Crystals of space group I4/mcm that contain iridium: lattice parameter a and formation energy

This table gives lattice parameter a and formation energy for 7 crystals of space group I4/mcm that contain iridium. They were computed in VASP at the PBE level. The mean atomic mass is not a calculated result but follows from the formula.

| crystal | a (Å) | mean atomic mass (u) | formation energy (eV/atom) |
|---|---|---|---|
| Ta2Ir | 6.334 | 185 | -0.42 |
| VIr4B2P | 6.174 | 109 | -0.16 |
| IrRu2 | 5.961 | 131 | 0.40 |
| NiIrGe4 | 5.958 | 90 | -0.15 |
| Co2Ir | 5.716 | 103 | 0.38 |
| Ni2Ir | 5.680 | 103 | 0.36 |
| CaIrO3 | 5.564 | 56 | -1.58 |

The mean atomic mass and the lattice parameter a tend to rise together: a higher mean atomic mass usually goes with a larger lattice parameter a. The tendency does not hold for Ni2Ir and NiIrGe4. Although the mean atomic mass of Ni2Ir, 103 u, is higher than that of NiIrGe4, 90 u, its lattice parameter a of 5.680 Å is smaller than the 5.958 Å of NiIrGe4. The lattice parameter a is largest for Ta2Ir (6.334 Å) and smallest for CaIrO3 (5.564 Å).